### Calculated outward shift of the neighbours and defect formation energy of tin vacancies

The outward shift of the neighbours and defect formation energy of 8 tin vacancies were computed with PET-OMat-S in UPET 0.3.1. The table collects the results.

| crystal | crystal structure | defect | mean outward shift of neighbours (Å) | defect formation energy (eV) |
|---|---|---|---|---|
| SiSn3O8 | Cmmm | Sn vacancy (site 1 of 2), cell of 23 atoms | 0.075 | 9.91 |
| KInSn | half-Heusler | Sn vacancy, cell of 23 atoms | 0.074 | −0.53 |
| Hf2SnC | P6_3/mmc | Sn vacancy, cell of 31 atoms | −0.004 | 2.18 |
| Zn2SiSnO6 | R3 | Sn vacancy, cell of 39 atoms | −0.028 | 8.26 |
| Ni2Cu3AgSn2 | Pm | Sn vacancy (site 2 of 2), cell of 31 atoms | −0.269 | 1.01 |
| SiGe4Sn3 | Cm | Sn vacancy (site 2 of 3), cell of 31 atoms | −0.336 | 1.94 |
| Si3Ge4Sn | P-43m | Sn vacancy, cell of 31 atoms | −0.413 | 2.31 |
| GeSn7 | P-43m | Sn vacancy (next to 4 Sn), cell of 31 atoms | −0.628 | 1.38 |

- Of all entries, the Sn vacancy in SiSn3O8 has the highest defect formation energy (9.91 eV). The Sn vacancy in KInSn has the lowest (−0.53 eV).
- In this set, the defect formation energy does not follow the outward shift of the neighbours in any clear way.
- Crystals that contain silicon (4 of them) have a mean defect formation energy of 5.61 eV, compared with 1.01 eV for the others.

Defect energies are given for neutral defects, with atoms exchanged with the pure elements.